### Comparing bulk modulus and elastic constant C33 among crystals of space group I4/mmm

The following table gives calculated values for the bulk modulus and elastic constant C33 of 9 crystals of space group I4/mmm. The calculations were carried out in UPET with PET-OMat-S.

\begin{tabular}{lrr}
\hline
crystal & bulk modulus (GPa) & C33 (GPa) \\
\hline
ZrNb2CN2 & 253.9 & 487 \\
VPt8 & 240.8 & 301 \\
Ta3Mo2 & 214.6 & 328 \\
Al4Co2RhRu & 182.5 & 327 \\
Fe2NiO3 & 150.1 & 191 \\
Al3Mo2 & 140.9 & 267 \\
AgSn3 & 55.4 & 59 \\
Li2GeN2 & 44.2 & 140 \\
EuMnSb2 & 16.9 & 26 \\
\hline
\end{tabular}

The bulk modulus ranges from 16.9 GPa for EuMnSb2 to 253.9 GPa for ZrNb2CN2. In most cases, a crystal whose bulk modulus is higher also has an elastic constant C33 that is higher. The trend does not hold for VPt8 and Ta3Mo2. Although the bulk modulus of VPt8 is higher (240.8 GPa compared with 214.6 GPa), its elastic constant C33 of 301 GPa is lower than the 328 GPa of Ta3Mo2.